Crystals that contain potassium: band gap and effective hole mass

Band gap and effective hole mass, calculated with AM05 in SIESTA 5.4.2, for 10 crystals that contain potassium. Values are below. Before these runs, all structures were relaxed with PBEsol.

```
crystal,structure,band gap (eV),hole mass (mₑ)
CsKAs2F12,P-1,5.20,6.830
RbKAs2F12,P-1,5.13,5.385
KYHf2O6,I-42m,4.04,1.211
K3Mo2ClO7,P6_3/mmc,3.16,8.890
K3Mo2BrO7,P6_3/mmc,2.96,7.944
K3Mo2IO7,P6_3/mmc,2.67,5.715
KYTi2O6,I-42m,2.08,1.059
K4TaAlCl12,R-3m,1.15,2.105
RbKY2Cd2As4,Cm,0.75,0.386
KYCdAs2,Cmc2_1,0.69,0.362
```

Effective hole mass and band gap tend to rise together here. There are exceptions. Not all pairs follow. For K3Mo2BrO7, effective hole mass is 7.944 mₑ and band gap is 2.96 eV. For RbKAs2F12, effective hole mass is 5.385 mₑ and band gap is 5.13 eV. So the larger effective hole mass comes with the smaller band gap here. Average band gap: 1.89 eV over the 4 crystals that contain yttrium, 3.38 eV over all others.